### A table of minimum direct gap and surface energy for films with (11-20) faces

The minimum direct gap and surface energy given below for 10 films with (11-20) faces come from calculations with PBE in VASP.

\begin{tabular}{lrrrr}
\hline
crystal & crystal structure & film & minimum direct gap (eV) & surface energy (J/m²) \\
\hline
Cd2SeS(11-20) & R3m & 4.3 Å & 2.0 & 0.235 \\
ZnGeSeC(11-20) & R3m & 5.3 Å & 0.5 & 0.402 \\
Cd3Hg2SeS4(11-20) & R3m & 6.4 Å & 1.3 & 0.279 \\
GaInBiAs(11-20) & R3m & 8.9 Å & 0.5 & 0.342 \\
CdSiAs2(11-20) & R3m & 4.2 Å & 1.1 & 0.186 \\
ScGaIn2O6(11-20) & P-6m2 & 5.1 Å & 1.6 & 1.118 \\
GaIn4P5(11-20) & R3m & 6.2 Å & 0.9 & 0.616 \\
InCuSeS(11-20) & P3m1 & 4.0 Å & 1.0 & 0.202 \\
Zn2TeS(11-20) & R3m & 6.2 Å & 1.9 & 0.231 \\
Si2GeC(11-20) & R3m & 3.6 Å & 1.1 & 0.747 \\
\hline
\end{tabular}

Within this table, the surface energy and the minimum direct gap show no clear relation to each other.